**Table of surface energy and mean nearest-neighbour distance for films that contain silver**

We calculate the surface energy and mean nearest-neighbour distance of 9 films that contain silver with PET-MAD-S 1.6, using UPET 0.3.1, and collect the results below.

```json
[
  {"crystal": "AgAu4(001)", "crystal structure": "C2/m", "film": "6.1 Å", "surface energy (J/m²)": 0.994, "mean nearest-neighbour distance (Å)": 2.7899},
  {"crystal": "Cu2AgPt(110)", "crystal structure": "Pmm2", "film": "6.6 Å", "surface energy (J/m²)": 1.348, "mean nearest-neighbour distance (Å)": 2.5901},
  {"crystal": "AlCuAg(11-20)", "crystal structure": "P3m1", "film": "7.0 Å", "surface energy (J/m²)": 1.201, "mean nearest-neighbour distance (Å)": 2.5276},
  {"crystal": "LiAgF2(110)", "crystal structure": "Pmn2_1", "film": "8.5 Å", "surface energy (J/m²)": 0.348, "mean nearest-neighbour distance (Å)": 1.9178},
  {"crystal": "CuAgSnSe3(010)", "crystal structure": "Cm", "film": "8.3 Å", "surface energy (J/m²)": 0.322, "mean nearest-neighbour distance (Å)": 2.4538},
  {"crystal": "AlAgTe2(11-20)", "crystal structure": "P3m1", "film": "4.4 Å", "surface energy (J/m²)": 0.148, "mean nearest-neighbour distance (Å)": 2.5856},
  {"crystal": "BaAg2As2(100)", "crystal structure": "I4/mmm", "film": "6.7 Å", "surface energy (J/m²)": 0.826, "mean nearest-neighbour distance (Å)": 2.7507},
  {"crystal": "GaAgO2(11-20)", "crystal structure": "R-3m", "film": "6.0 Å", "surface energy (J/m²)": 1.025, "mean nearest-neighbour distance (Å)": 1.9283},
  {"crystal": "BaAgSeF(100)", "crystal structure": "P4/nmm", "film": "4.3 Å", "surface energy (J/m²)": 0.602, "mean nearest-neighbour distance (Å)": 2.5901}
]
```

Cu2AgPt(110) has the highest surface energy in the table, at 1.348 J/m², and AlAgTe2(11-20) the lowest, at 0.148 J/m². We see no clear trend linking the surface energy to the mean nearest-neighbour distance in these data.